For 14 crystals that contain ruthenium, the table gives volume per atom and minimum direct gap as calculated with LDA in Quantum ESPRESSO. The mean atomic mass is not a calculated result but follows from the formula.

\begin{tabular}{lrrr}
\hline
crystal & mean atomic mass (u) & volume per atom (Å³) & minimum direct gap (eV) \\
\hline
Mg2RuH6 (Fm-3m) & 17.3 & 7.7 & 2.990 \\
Ca2RuH6 (Fm-3m) & 20.8 & 9.7 & 2.385 \\
TiRuO3 (R3c) & 39.4 & 9.7 & 0.277 \\
Sr2RuH6 (Fm-3m) & 31.4 & 11.4 & 2.199 \\
La2TiRuO6 (Fm-3m) & 52.3 & 11.7 & 0.993 \\
RuSi (P2\_13) & 64.6 & 12.7 & 0.333 \\
Ba2RuH6 (Fm-3m) & 42.4 & 13.6 & 2.024 \\
RuP2 (Pnnm) & 54.3 & 14.1 & 0.985 \\
Ru2Ge3 (P-4c2) & 84.0 & 14.7 & 0.344 \\
RuP4 (P-1) & 45.0 & 15.1 & 1.315 \\
RuAs2 (Pnnm) & 83.6 & 16.3 & 0.802 \\
RuSe2 (Pnnm) & 86.3 & 17.6 & 1.093 \\
NbRuSb (half-Heusler) & 105.2 & 18.8 & 1.380 \\
RuTe2 (Pnnm) & 118.8 & 22.4 & 1.022 \\
\hline
\end{tabular}

The volume per atom is largest for RuTe2 and smallest for Mg2RuH6, at 22.4 Å³ and 7.7 Å³. Volume per atom and mean atomic mass tend to rise together, with a larger volume per atom mostly paired with a higher mean atomic mass. Compare RuP4 with RuSi: volume per atom 15.1 Å³ against 12.7 Å³, mean atomic mass 45.0 u against 64.6 u. The volume per atom of RuP4 is larger, and still its mean atomic mass is lower. The tendency also fails for Ba2RuH6 and La2TiRuO6: with 13.6 Å³ against 11.7 Å³, Ba2RuH6 has a larger volume per atom, while its mean atomic mass of 42.4 u is lower than La2TiRuO6's 52.3 u.